# Table of elastic constant C33, Young's modulus, mean nearest-neighbour distance and elastic constant C13 for crystals of space group I-4m2

We list 6 crystals of space group I-4m2 in the table below. Each row shows the elastic constant C33, Young's modulus, mean nearest-neighbour distance and elastic constant C13 of one crystal. These values were computed with PET-OMat-S in UPET.

| crystal | C33 (GPa) | Young's modulus (GPa) | mean nearest-neighbour distance (Å) | C13 (GPa) |
|---|---|---|---|---|
| Hf2SiSnO8 | 415.0 | 84 | 1.85 | 135 |
| NiCu2Ag | 174.7 | 119 | 2.63 | 126 |
| Al3Ga2As4N | 103.4 | 111 | 2.33 | 56 |
| BaCoNiAs2 | 76.3 | 72 | 2.57 | 52 |
| Zn5TeS4 | 84.7 | 76 | 2.40 | 50 |
| Ga3SbAs2 | 81.8 | 82 | 2.54 | 38 |

The Young's modulus ranges from 72 GPa for BaCoNiAs2 to 119 GPa for NiCu2Ag. Where the Young's modulus is higher, the elastic constant C33 is usually higher too. NiCu2Ag and Hf2SiSnO8 form an exception. NiCu2Ag has the higher Young's modulus of the two, with 119 GPa against 84 GPa. Its elastic constant C33, however, is lower, with 174.7 GPa against 415.0 GPa.